Computed surface energy, ionisation energy, electron affinity and minimum direct gap across films with (101) faces

We report the surface energy, ionisation energy, electron affinity and minimum direct gap of 12 films with (101) faces, calculated at the PBE level with VASP.

| crystal | crystal structure | film | surface energy (J/m²) | ionisation energy (eV) | electron affinity (eV) | minimum direct gap (eV) |
|---|---|---|---|---|---|---|
| PtS(101) | P4_2/mmc | 18.3 Å | 0.7 | 5.44 | 5.08 | 0.364 |
| Cs2SnI4Br2(101) | I4/mmm | 20.5 Å | 0.0 | 5.68 | 5.11 | 0.573 |
| SnO2(101) | rutile | 10.8 Å | 1.4 | 7.24 | 6.63 | 0.610 |
| Bi2TeO2(101) | I4/mmm | 11.5 Å | 0.4 | 3.95 | 3.38 | 0.710 |
| InTe(101) | I4/mcm | 11.1 Å | 0.3 | 4.65 | 4.17 | 0.818 |
| Cu2HgI4(101) | I-42m | 16.7 Å | 0.1 | 5.25 | 4.43 | 0.821 |
| TlSe(101) | I4/mcm | 5.4 Å | 0.1 | 5.39 | 4.53 | 0.862 |
| In2CdSe4(101) | I-42m | 5.3 Å | 0.4 | 5.83 | 4.51 | 1.317 |
| NaGaSe2(101) | I4/mcm | 9.9 Å | 0.4 | 5.37 | 3.46 | 2.004 |
| CaCdF4(101) | P4/mmm | 9.5 Å | 0.3 | 7.99 | 3.84 | 4.250 |
| HfO2(101) | P4_2/nmc | 11.9 Å | 1.1 | 6.79 | 2.56 | 4.331 |
| MgF2(101) | rutile | 7.7 Å | 0.7 | 8.32 | 2.43 | 5.892 |

Across the set, minimum direct gap spans 0.364 eV (PtS(101)) to 5.892 eV (MgF2(101)). A larger minimum direct gap mostly goes with a smaller electron affinity, though not in every case. An exception is In2CdSe4(101), whose minimum direct gap of 1.317 eV exceeds that of Bi2TeO2(101) (0.710 eV), yet whose electron affinity (4.51 eV) is larger than that of Bi2TeO2(101) (3.38 eV).